For 7 films that contain zinc, I calculated the electron affinity, band gap and ionisation energy with PBE+D4 as implemented in VASP 6.6.1. The results are collected in the following table. Prior to these calculations, the crystal structures were relaxed with PBEsol.

| crystal | crystal structure | film | electron affinity (eV) | band gap (eV) | ionisation energy (eV) |
|---|---|---|---|---|---|
| K2ZnCdBi2(11-20) | P-6m2 | 9.6 Å | 3.18 | 0.63 | 3.81 |
| MgZnO2(110) | P4/mmm | 4.2 Å | 3.28 | 1.25 | 4.53 |
| MgZn2Te3(100) | – | 11 Å, Te at the surface | 3.33 | 2.01 | 5.33 |
| ZnS(11-20) | wurtzite | 7.6 Å | 3.38 | 2.80 | 6.18 |
| ZnSe(110) | zinc blende | 8.0 Å | 3.70 | 1.97 | 5.66 |
| Mg5Zn10Te9Se6(100) | – | 11 Å, Se at the surface | 3.81 | 1.61 | 5.42 |
| ZnHgSe2(10-10) | P6_3mc | 10.8 Å | 4.71 | 0.56 | 5.27 |

Looking at the band gaps and ionisation energies together, a larger band gap is mostly accompanied by a higher ionisation energy. The tendency does not hold for K2ZnCdBi2(11-20) and ZnHgSe2(10-10). The band gap of K2ZnCdBi2(11-20) is larger (0.63 eV, against 0.56 eV for ZnHgSe2(10-10)). Its ionisation energy is lower (3.81 eV, against 5.27 eV). The ionisation energy ranges from 3.81 eV for K2ZnCdBi2(11-20) to 6.18 eV for ZnS(11-20).